Results for crystals of space group I-42m that contain antimony: density, lattice parameter a and formation energy

We calculated the density, lattice parameter a and formation energy of 6 crystals of space group I-42m that contain antimony with PBE+D3(BJ), using CP2K 2026.2. The values are collected below. The mean atomic mass is not a calculated result. It follows from the formula.

```json
[
  {"crystal": "Ga4Bi2SbP", "density (g/cm³)": 6.295, "a (Å)": 6.067, "mean atomic mass (u)": 106, "formation energy (eV/atom)": -0.06},
  {"crystal": "In4SbP3", "density (g/cm³)": 5.010, "a (Å)": 6.074, "mean atomic mass (u)": 84, "formation energy (eV/atom)": -0.14},
  {"crystal": "Ga4SbPN2", "density (g/cm³)": 5.490, "a (Å)": 5.172, "mean atomic mass (u)": 57, "formation energy (eV/atom)": -0.04},
  {"crystal": "Ga4SbAs2P", "density (g/cm³)": 5.085, "a (Å)": 5.757, "mean atomic mass (u)": 73, "formation energy (eV/atom)": -0.28},
  {"crystal": "AlGaIn2Sb4", "density (g/cm³)": 5.252, "a (Å)": 6.348, "mean atomic mass (u)": 102, "formation energy (eV/atom)": -0.06},
  {"crystal": "In4SbAs3", "density (g/cm³)": 5.499, "a (Å)": 6.246, "mean atomic mass (u)": 101, "formation energy (eV/atom)": -0.14}
]
```

The lattice parameter a mostly follows the mean atomic mass. A crystal whose mean atomic mass is higher usually also has a larger lattice parameter a. An exception appears with Ga4Bi2SbP, whose mean atomic mass of 106 u exceeds that of In4SbAs3 (101 u). Its lattice parameter a, 6.067 Å, is nevertheless smaller than that of In4SbAs3, 6.246 Å. The mean lattice parameter a is 6.223 Å for the 3 crystals that contain indium and 5.665 Å for all others.

These calculations say nothing about whether each crystal can be made. Some of them have never been more than hypothetical.